# Results for crystals of space group Fm-3m: density and volume per atom

Here we have 14 crystals of space group Fm-3m. Their density and volume per atom were computed with PBE, using VASP. The mean atomic mass column is not a result of the calculations but follows from the formula.

```
crystal     mean atomic mass (u)  density (g/cm³)  volume per atom (Å³)
CaH8                        5.35              0.9                  9.83
OsH6                       28.04              7.1                  6.58
Be3Mo                      30.75              5.0                 10.17
TiIn2H6                    31.51              5.1                 10.28
Ca6F                       37.07              1.5                 40.85
Ti3Al                      42.65              4.2                 16.70
IrGeF6                     47.35              4.9                 15.97
YTl2OsC6N6                 52.75              4.1                 21.44
Ti3Se                      55.64              5.7                 16.25
VGe3                       67.21              6.5                 17.04
SrBr3                      81.83              4.5                 30.04
Zr7Ge                      88.90              6.8                 21.87
Sr6Ir                     102.56              4.0                 42.15
Au                        196.97             15.2                 21.49
```

The volume per atom runs from 6.58 Å³ for OsH6 up to 42.15 Å³ for Sr6Ir. There is a clear tendency in the table for a higher mean atomic mass to come with a larger volume per atom. The tendency does not hold for VGe3 and Ca6F. The mean atomic mass is 67.21 u for VGe3 and 37.07 u for Ca6F, while the volume per atom is 17.04 Å³ and 40.85 Å³ respectively, so the volume per atom of VGe3 is smaller.